Below are formation energies of 11 crystals of space group C222_1. None of the values is measured. They were computed in Quantum ESPRESSO with PBEsol. Mean atomic mass is derived from the formula. It is not an output of the calculations.

```
crystal,mean atomic mass (u),formation energy (eV/atom)
SiO2,20.03,-2.88
AlPO4,20.33,-2.70
AlGaIn3P5,59.60,-0.30
YGaSb2,100.54,-0.65
Na2CdSiO4,31.31,-2.05
CsCuI3,115.43,-0.87
AlGa2Sb2As,80.81,-0.19
Li2HgGeO4,43.89,-1.58
CsCuBr3,87.23,-1.08
CsCuCl3,60.56,-1.22
Na2HgSiO4,42.33,-1.84
```

AlGa2Sb2As has the highest formation energy in the table: −0.19 eV/atom. SiO2 has the lowest: −2.88 eV/atom. The trend is positive. A higher formation energy usually comes with a higher mean atomic mass.

AlGaIn3P5 and CsCuBr3 form an exception. AlGaIn3P5 has a higher formation energy (−0.30 eV/atom against −1.08 eV/atom). Its mean atomic mass is lower all the same (59.60 u against 87.23 u). Down one group: CsCuCl3 −1.22 eV/atom, CsCuBr3 −1.08 eV/atom, CsCuI3 −0.87 eV/atom. The formation energy rises at each step. The 5 crystals that contain oxygen have a mean formation energy of −2.21 eV/atom. The others average −0.72 eV/atom.